# Log entry: density of states near the Fermi level and Fermi velocity of crystals of two elements

For 6 crystals of two elements I ran SCAN calculations in GPAW to get the density of states near the Fermi level and Fermi velocity. The values are in the table. Before these runs, the structures were relaxed with PBEsol. The mean atomic mass is not a result of the calculations. It follows from the formula.

```
crystal               mean atomic mass (u)  DOS within 0.2 eV of the Fermi level (states/eV per atom)  mean Fermi velocity (×10⁵ m/s)
TiCu (WC type)                          56                                                        1.0                             3.1
NiMo3 (Cu3Au type)                      87                                                        0.8                             5.5
CoPt (CsCl type)                       127                                                        0.7                             4.9
InAu (P3m1)                            156                                                        0.4                             9.3
Ga2Pt (antifluorite)                   112                                                        0.4                            11.3
CuAu3 (Cu3Au type)                     164                                                        0.3                             8.5
```

As a rough rule, a higher density of states near the Fermi level comes with a lower mean atomic mass in these crystals. CoPt and Ga2Pt do not fit the trend: density of states near the Fermi level 0.7 states/eV per atom against 0.4 states/eV per atom, yet mean atomic mass 127 u against 112 u, so the mean atomic mass of CoPt is higher. The density of states near the Fermi level of TiCu, 1.0 states/eV per atom, is the highest density of states near the Fermi level here, while that of CuAu3, 0.3 states/eV per atom, is the lowest density of states near the Fermi level.